### Worked example with point defects in crystals that contain fluorine: maximum gap near the Fermi level and maximum atomic spin moment

Here we look at 10 point defects in crystals that contain fluorine. For each one, the table gives the maximum gap near the Fermi level and maximum atomic spin moment as calculated with LDA using SIESTA. For the geometry, the structures were taken as relaxed earlier with PBEsol.

| crystal | crystal structure | defect | max. gap near the Fermi level (eV) | max. spin moment of an atom (μB) |
|---|---|---|---|---|
| LiF | rock salt | Li vacancy, cell of 53 atoms | 8.9 | 0.08 |
| NaPF6 | R-3 | Na vacancy, cell of 31 atoms | 7.2 | 0.09 |
| CsKAs2F12 | P-1 | 25% Si | 4.9 | 0.17 |
| BaSrLi2F6 | P4/mmm | 12.5% Cd | 4.7 | 0.35 |
| Rb2KAlF6 | Fm-3m | Hg-doped, cell of 40 atoms | 3.4 | 0.48 |
| PbF2 | R-3m | O-doped, −3% biaxial strain in the (111) plane, cell of 24 atoms | 3.3 | 0.44 |
| CaZnF4 | Cmmm | Ag-doped, cell of 24 atoms | 3.3 | 0.53 |
| MgF2 | P4_2/mnm | Se-doped, −1% biaxial strain in the (001) plane, cell of 24 atoms | 3.2 | 0.74 |
| CdPtF6 | R-3 | Cd vacancy, cell of 31 atoms | 1.6 | 0.28 |
| MnNiF4 | Cmmm | Bi-doped, cell of 24 atoms | 0.4 | 4.54 |

As a general pattern, the maximum atomic spin moment tends to be smaller where the maximum gap near the Fermi level is larger. Some crystals may not follow it. Not every pair follows it. Compare Hg-doped Rb2KAlF6 and the Cd vacancy in CdPtF6: the maximum gap near the Fermi level of Hg-doped Rb2KAlF6 is 3.4 eV, that of the Cd vacancy in CdPtF6 is 1.6 eV, but for the maximum atomic spin moment we find 0.48 μB for Hg-doped Rb2KAlF6 and 0.28 μB for the Cd vacancy in CdPtF6, so the maximum atomic spin moment of Hg-doped Rb2KAlF6 is larger.